So we have 10 point defects in crystals that contain magnesium. For each, the table shows the maximum atomic spin moment and gap between filled and empty levels, calculated with PBE0. The code was VASP. One thing to know: the crystal structures came from an earlier relaxation with r2SCAN.

| crystal | crystal structure | defect | max. spin moment of an atom (μB) | gap between filled and empty levels (eV) |
|---|---|---|---|---|
| MgZn2O3 | P3m1 | Ag-doped, cell of 48 atoms | 0.28 | 0.000 |
| MgTe | wurtzite | Li interstitial, cell of 37 atoms | 0.03 | 0.912 |
| MgS | rock salt | Mg interstitial, cell of 55 atoms | 0.07 | 1.062 |
| MgHgSe2 | P3m1 | 5.56% Sb | 0.28 | 1.239 |
| MgInBr3 | Pnma | 4.17% Te | 0.31 | 1.363 |
| MgGeAs2 | I-42d | Ta-doped, cell of 32 atoms | 0.59 | 1.425 |
| MgSiN2 | I-42d | Si-on-N antisite, cell of 32 atoms | 0.25 | 1.570 |
| MgSiO3 | R-3 | Sb-doped, cell of 40 atoms | 0.37 | 2.281 |
| MgScGaO4 | R3m | Ag-doped, cell of 28 atoms | 0.48 | 2.430 |
| Mg2Zn3O5 | Imm2 | Mn-doped, cell of 30 atoms | 4.48 | 3.168 |

- Now compare the maximum atomic spin moment with the gap between filled and empty levels. A larger maximum atomic spin moment mostly comes with a larger gap between filled and empty levels.
- But look at Ag-doped MgZn2O3 and the Mg interstitial in MgS. Ag-doped MgZn2O3 has the larger maximum atomic spin moment, 0.28 μB against 0.07 μB. Yet its gap between filled and empty levels is smaller: 0.000 eV against 1.062 eV.
- For the gap between filled and empty levels, the two ends are Mn-doped Mg2Zn3O5 at 3.168 eV and Ag-doped MgZn2O3 at 0.000 eV.